For 14 films with (100) faces, the work function and surface energy listed here come from calculations with PBEsol, carried out in Quantum ESPRESSO 7.5.

| crystal | crystal structure | film | work function (eV) | surface energy (J/m²) |
|---|---|---|---|---|
| TiMo5(100) | P2/m | 10.9 Å | 3.93 | 3.5 |
| NbAs(100) | I4_1md | 5.2 Å | 4.50 | 2.6 |
| AlNiCu(100) | I4mm | 5.8 Å | 4.40 | 2.1 |
| NiPdSi2(100) | Pmn2_1 | 11.9 Å | 4.76 | 1.8 |
| CoIrGe2(100) | P2_1 | 14.2 Å | 4.70 | 1.8 |
| TiPtSi2(100) | Pmn2_1 | 8.0 Å | 4.47 | 1.3 |
| CaPd2P2(100) | I4/mmm | 8.2 Å | 4.13 | 1.1 |
| CaNiGeH(100) | P4/nmm | 3.9 Å | 3.88 | 1.1 |
| NaPd3(100) | I4/mmm | 5.9 Å | 4.00 | 1.1 |
| LiAg3(100) | I4/mmm | 6.0 Å | 4.08 | 1.0 |
| SrPd2As2(100) | I4/mmm | 6.5 Å | 3.92 | 0.9 |
| Pd2SiGe(100) | P2_1 | 9.8 Å | 4.60 | 0.8 |
| In4CuAu(100) | I422 | 10.2 Å | 4.07 | 0.7 |
| CuSe2(100) | Pnnm | 9.9 Å | 4.99 | 0.5 |

Comparing the surface energy with the work function reveals no obvious pattern among these crystals. Among the 3 entries that contain silicon, the mean work function is 4.61 eV, while for the others it is 4.24 eV. The largest work function in the table belongs to CuSe2(100), at 4.99 eV, while CaNiGeH(100) sits at the other end with 3.88 eV.